The table lists the volume per atom, band gap and density of 9 crystals of space group Pnma. All values were calculated with r2SCAN+SOC in the unnamed code.

```
crystal  volume per atom (Å³)  band gap (eV)  density (g/cm³)
TlAgSe                 24.642           0.74              8.8
IrGe                   15.635           0.00             14.1
TlAgTe                 28.370           0.65              8.6
PtSi                   15.037           0.00             12.3
CoSi                   11.351           0.00              6.4
TlAgS                  24.215           0.61              7.9
PdGe                   16.128           0.00              9.2
PbF2                   16.018           4.42              8.5
HfO2                    9.894           3.93             11.8
```

The band gap is not monotonic in TlAgS 0.61 eV, TlAgSe 0.74 eV, TlAgTe 0.65 eV, although only one element changes down the group. The band gap does not predict the density here. No clear tendency is visible.